## Films that contain silicon: band gap, electron affinity and ionisation energy

For 7 films that contain silicon, band gap, electron affinity and ionisation energy were computed with CP2K 2026.2 at the PBE level and are collected below. All structures had previously been relaxed at the PBEsol level.

| crystal | crystal structure | film | band gap (eV) | electron affinity (eV) | ionisation energy (eV) |
|---|---|---|---|---|---|
| TiSiC2(11-20) | P6_3mc | 6.3 Å | 0.7 | 3.293 | 4.0 |
| SnGeSiC(11-20) | P3m1 | 7.4 Å | 0.3 | 4.193 | 4.5 |
| SiSn(11-20) | P3m1 | 8.5 Å, H-capped | 1.4 | 3.315 | 4.7 |
| Si5Ge(100) | Imm2 | 3.9 Å, H-capped | 2.2 | 2.816 | 5.0 |
| SiGe(11-20) | R-3m | 3.9 Å, H-capped | 2.2 | 2.865 | 5.0 |
| HfSiO4(110) | I4_1/amd | 4.7 Å | 4.0 | 3.872 | 7.9 |
| SiGeO4(010) | P2_1/c | 6.5 Å | 3.0 | 5.620 | 8.6 |

A higher ionisation energy mostly goes with a larger band gap, though not in every case. For SnGeSiC(11-20) and TiSiC2(11-20), the trend is reversed: 4.5 eV against 4.0 eV in ionisation energy, but 0.3 eV against 0.7 eV in band gap, so the band gap of SnGeSiC(11-20) is smaller.